**Table of ionisation energy and band gap for films that contain gallium**

Using SIESTA 5.4.2 with PBE, the ionisation energy and band gap were calculated for 10 films that contain gallium. The table shows the results. Structures were not relaxed with the method used here but earlier, with PBEsol.

```
crystal           crystal structure    film  ionisation energy (eV)  band gap (eV)
Ga2O3(0001)                    R-3c   6.7 Å                    7.13           3.18
Ga2SiGeO7(010)                   Cm   8.2 Å                    7.57           2.83
Ga2S3(010)                       Cc   9.6 Å                    5.97           2.07
Ga3InAs4(010)                    Cm   4.1 Å                    5.37           1.84
Al2GaP2N(11-20)                P3m1   3.6 Å                    5.51           1.81
GaN(110)                zinc blende   7.9 Å                    5.60           1.62
Sc2GaInO6(10-10)              P-3m1   5.8 Å                    5.77           1.41
Ga2Se3(010)                      Cc  11.7 Å                    5.28           1.37
Al2GaAsP2(11-20)               P3m1   7.8 Å                    5.32           1.22
GaInAs2(010)                     Cm   8.3 Å                    4.87           1.14
```

For the band gap, the extremes are Ga2O3(0001) at 3.18 eV and GaInAs2(010) at 1.14 eV. On the whole, the ionisation energy is higher where the band gap is larger. Ga3InAs4(010) goes against this tendency. Its band gap is larger than that of Sc2GaInO6(10-10) (1.84 eV against 1.41 eV), yet its ionisation energy, 5.37 eV, is lower than the 5.77 eV of Sc2GaInO6(10-10). Grouping the crystals helps here: the 3 that contain oxygen have a mean band gap of 2.47 eV, the rest a mean of 1.58 eV.